For 7 crystals with the wurtzite structure I calculated the lattice parameter c, volume per atom and formation energy with MS2, using GPAW, and collected the results in the table below. Unlike the other columns, the mean atomic mass is simply worked out from the formula.

| crystal | c (Å) | volume per atom (Å³) | mean atomic mass (u) | formation energy (eV/atom) |
|---|---|---|---|---|
| AlN | 4.991 | 10.461 | 20 | −1.48 |
| BN | 4.198 | 5.854 | 12 | −1.28 |
| GaN | 5.245 | 11.829 | 42 | −0.44 |
| GaP | 6.380 | 20.721 | 50 | −0.40 |
| HgSe | 7.121 | 29.290 | 140 | −0.20 |
| CuBr | 6.583 | 22.634 | 72 | −0.16 |
| InN | 5.713 | 15.509 | 64 | 0.05 |

Looking down the columns, crystals with a higher mean atomic mass usually also show a higher formation energy. Compare HgSe with InN. Although HgSe has the higher mean atomic mass, 140 u against 64 u, its formation energy of −0.20 eV/atom is lower than that of InN, 0.05 eV/atom. In BN −1.28 eV/atom, AlN −1.48 eV/atom, GaN −0.44 eV/atom, InN 0.05 eV/atom, one element is replaced by heavier members of the same group, and the formation energy shows no steady trend. If you take the 4 entries that contain nitrogen, their formation energy averages −0.79 eV/atom. For the others the average is −0.25 eV/atom. In this set, InN has the highest formation energy, 0.05 eV/atom, and AlN the lowest, −1.48 eV/atom.